# Shear modulus and maximum zone-centre phonon frequency without LO shift computed for crystals of space group R3m that contain phosphorus

For 14 crystals of space group R3m that contain phosphorus we compute the shear modulus and maximum zone-centre phonon frequency without LO shift with PET-OMAD-S, using UPET, and collect the results in the table below.

```
crystal,shear modulus (GPa),"max. phonon at Γ, no LO shift (cm⁻¹)"
Ga3B2P5,59.9,713.08
ZnAlPS,39.6,454.17
Ga7As5P2,38.5,356.24
Al2GaInP4,38.1,449.59
Ga4InAs2P3,36.6,364.57
Ga5SbAsP3,36.5,359.46
Al2SbP,30.4,410.02
Ga5Sb4P,27.5,335.06
In5As4P,25.9,309.82
In5SbAsP3,25.1,318.90
In4Sb2AsP,20.9,295.77
CdSnAsP,15.0,284.10
CdSnBiP,12.3,298.47
InAuP2,11.7,303.04
```

A higher shear modulus tends to go with a higher maximum zone-centre phonon frequency without LO shift in this table. Compare Ga7As5P2 with Al2SbP. The shear modulus of Ga7As5P2 is higher (38.5 GPa against 30.4 GPa), while its maximum zone-centre phonon frequency without LO shift is lower (356.24 cm⁻¹ against 410.02 cm⁻¹). Another exception involves In4Sb2AsP and InAuP2. Although In4Sb2AsP has the higher shear modulus of the two, 20.9 GPa compared with 11.7 GPa, its maximum zone-centre phonon frequency without LO shift (295.77 cm⁻¹) is lower than that of InAuP2 (303.04 cm⁻¹). For the 6 crystals that contain gallium, the shear modulus averages 39.5 GPa. The remaining crystals average 22.6 GPa. The shear modulus spans a range from 11.7 GPa for InAuP2 to 59.9 GPa for Ga3B2P5.

Whether every crystal considered here can be made lies beyond what such calculations show. A few exist only on paper.